For 9 crystals that contain tellurium, the band gaps were calculated with r2SCANh in VASP and are given below. Before these calculations, all structures were relaxed with PBE+D3(BJ). Mean atomic masses are taken from the chemical formula, not calculated.

| crystal | band gap (eV) | mean atomic mass (u) |
|---|---|---|
| HfGeTe4 (Cmc2_1) | 0.708 | 126.9 |
| Hf2SiGeTe8 (Cm) | 0.736 | 123.2 |
| In2TeSe (R3m) | 0.768 | 109.1 |
| Mo4Te2Se3S3 (P3m1) | 0.786 | 81.0 |
| HfSiTe4 (Cmc2_1) | 0.806 | 119.5 |
| GaInTe2 (P-6m2) | 0.816 | 109.9 |
| MoTeSe (P3m1) | 0.898 | 100.8 |
| MoTeSe (P-6m2) | 1.077 | 100.8 |
| Al2TeSe (R3m) | 1.728 | 65.1 |

Al2TeSe has the largest band gap in the table (1.728 eV), and HfGeTe4 has the smallest band gap (0.708 eV). A higher mean atomic mass mostly goes with a smaller band gap.

Compare HfSiTe4 and In2TeSe: mean atomic mass 119.5 u and 109.1 u, band gap 0.806 eV and 0.768 eV. Despite the higher mean atomic mass, HfSiTe4 has the larger band gap. Of the entries, 5 contain selenium. Their mean band gap is 1.051 eV, compared with 0.766 eV for the remainder.